Calculated effective hole mass and band gap of crystals that contain gallium

The table lists the calculated effective hole mass and band gap of 14 crystals that contain gallium, obtained at the LDA level with CP2K. The structures used here had first been relaxed with PBE. The average atomic mass came from the formula alone, not from the calculations.

| crystal | hole mass (mₑ) | band gap (eV) | mean atomic mass (u) |
|---|---|---|---|
| AlGa3In2N6 (C2/m) | 0.573 | 0.4 | 46 |
| YSc2GaN4 (I4/mmm) | 0.396 | 0.4 | 38 |
| AlGa2In3N6 (Cm) | 0.267 | 0.6 | 50 |
| Ga3InP4 (R3m) | 0.162 | 0.6 | 56 |
| AlGaBP3 (P3m1) | 0.321 | 0.7 | 33 |
| Al3Ga2As5 (R3m) | 0.122 | 0.7 | 60 |
| Ga3InN4 (Pm) | 0.284 | 0.8 | 48 |
| Zn3GaInO6 (R3m) | 0.836 | 0.8 | 43 |
| Al2Ga4As3P3 (Cm) | 0.185 | 0.9 | 54 |
| Al5GaAs3P3 (P31m) | 0.295 | 1.3 | 44 |
| AlGa2InO6 (Cm) | 2.956 | 1.8 | 38 |
| Al5Ga2InN8 (P-42m) | 0.553 | 2.4 | 31 |
| GaAlN2 (Pmn2_1) | 0.596 | 2.7 | 31 |
| Al2GaN3 (Pm) | 0.598 | 3.1 | 28 |

Broadly, the crystals with the larger effective hole masses were those with the lower mean atomic masses. The tendency did not hold for Zn3GaInO6 and Al5Ga2InN8. Although Zn3GaInO6 had the larger effective hole mass, 0.836 mₑ against 0.553 mₑ, its mean atomic mass was higher (43 u against 31 u). The expected order also failed to hold for AlGa3In2N6 and AlGaBP3. It was AlGa3In2N6 that had the larger effective hole mass, 0.573 mₑ against 0.321 mₑ, but the mean atomic mass of AlGa3In2N6 was higher, 46 u against 33 u for AlGaBP3.